### Numerical experiment: minimum direct gap, effective hole mass, formation energy and maximum zone-centre phonon frequency without LO shift of crystals of space group P2_1/c

Recorded below are the minimum direct gap, effective hole mass, formation energy and maximum zone-centre phonon frequency without LO shift of 11 crystals of space group P2_1/c. Every value was calculated with PBE using VASP.

\begin{tabular}{lrrrr}
\hline
crystal & minimum direct gap (eV) & hole mass (mₑ) & formation energy (eV/atom) & max. phonon at Γ, no LO shift (cm⁻¹) \\
\hline
HfO2 & 4.069 & 2.40 & -3.57 & 737.1 \\
BaMgTe4 & 1.136 & 0.43 & -0.81 & 206.9 \\
Y2ZrCdO6 & 2.029 & 1.32 & -2.95 & 685.4 \\
TiO2 & 2.370 & 1.03 & -3.01 & 759.5 \\
ZrGeO4 & 2.388 & 1.94 & -2.44 & 750.7 \\
TiGeO4 & 1.468 & 1.81 & -2.29 & 768.2 \\
YTaO4 & 3.847 & 3.52 & -3.23 & 838.7 \\
HfGeO4 & 2.393 & 1.87 & -2.51 & 773.3 \\
TaNO & 2.161 & 1.21 & -1.93 & 809.2 \\
LaAgTeSe & 0.665 & 0.28 & -1.22 & 164.6 \\
CaMgTe4 & 1.517 & 0.54 & -0.79 & 206.7 \\
\hline
\end{tabular}

YTaO4 shows the highest maximum zone-centre phonon frequency without LO shift in the table (838.7 cm⁻¹), LaAgTeSe the lowest (164.6 cm⁻¹). On the whole, the effective hole mass is larger where the maximum zone-centre phonon frequency without LO shift is higher. A departure from this is found for TaNO and HfO2. Although the maximum zone-centre phonon frequency without LO shift of TaNO is higher (809.2 cm⁻¹ versus 737.1 cm⁻¹), its effective hole mass is smaller (1.21 mₑ versus 2.40 mₑ). No monotonic trend in the maximum zone-centre phonon frequency without LO shift emerges down the group: TiGeO4 768.2 cm⁻¹, ZrGeO4 750.7 cm⁻¹, HfGeO4 773.3 cm⁻¹.